The table below lists the calculated volume per atom, density and band gap of 9 crystals that contain lithium, obtained with LDA in Quantum ESPRESSO. Only the mean atomic mass was obtained without calculation, simply from the formula.

```
crystal            volume per atom (Å³)  density (g/cm³)  mean atomic mass (u)  band gap (eV)
Li2NbOsSe6 (R3)                   19.07              6.7                 77.08          0.000
Li3Mg (Fm-3m)                     18.90              1.0                 11.28          0.000
LiLaCdP2 (Pmmm)                   18.64              5.7                 64.04          0.000
LiHfPd2 (Heusler)                 15.16             10.9                 99.57          0.000
Li3Sb (P6_3/mmc)                  18.32              3.2                 35.65          0.348
LiInTe2 (I-42d)                   30.88              5.1                 94.24          1.472
Li8GeO6 (P6_3cm)                   8.83              2.8                 14.94          3.849
LiScO2 (P4_12_12)                 12.20              2.9                 20.97          4.314
LiAlO2 (P4_12_12)                 10.10              2.7                 16.48          4.830
```

As a rule, though not without exceptions, a higher density goes together with a higher mean atomic mass in this table. Li2NbOsSe6 runs against this trend. Its density is higher than that of LiInTe2 (6.7 g/cm³ against 5.1 g/cm³), yet its mean atomic mass is lower (77.08 u against 94.24 u). The larger volume per atom of LiInTe2 explains the result: 30.88 Å³, compared with 19.07 Å³ for Li2NbOsSe6. Density being mean atomic mass over volume per atom, LiInTe2 ends up less dense although its atoms are heavier.